## Calculated electron affinity, ionisation energy and band gap of films that contain lithium

For 7 films that contain lithium, the electron affinity, ionisation energy and band gap were calculated with HSE06, using Quantum ESPRESSO 7.5. The results are gathered in the table below. The crystal structures were relaxed beforehand with PBEsol, a different method from the one used for these values.

```
crystal	crystal structure	film	electron affinity (eV)	ionisation energy (eV)	band gap (eV)
Li2Cu4S3(001)	–	8 Å, Li at the surface	2.166	3.75	1.59
LiAg2BrCl2(11-20)	P3m1	5.8 Å	3.979	7.20	3.23
LiC(010)	Immm	12.0 Å	3.150	7.15	4.00
Li2IBr(11-20)	–	8 Å, I at the surface	1.956	7.64	5.68
Li2BrF(11-20)	–	8 Å, F at the surface	1.183	7.11	5.93
LiBr(10-10)	wurtzite	3.6 Å	1.637	8.00	6.37
Li2BrCl(11-20)	–	8 Å, Cl at the surface	1.602	8.04	6.43
```

The band gap and the electron affinity tend to move in opposite directions: where the band gap is larger, the electron affinity is mostly smaller. We should not read too much into this tendency. For LiAg2BrCl2(11-20) the band gap is 3.23 eV and for Li2Cu4S3(001) it is 1.59 eV, so LiAg2BrCl2(11-20) has the larger band gap. Its electron affinity, however, is larger, at 3.979 eV against 2.166 eV. Among the crystals in the table, LiAg2BrCl2(11-20) has the largest electron affinity (3.979 eV), and Li2BrF(11-20) has the smallest electron affinity (1.183 eV).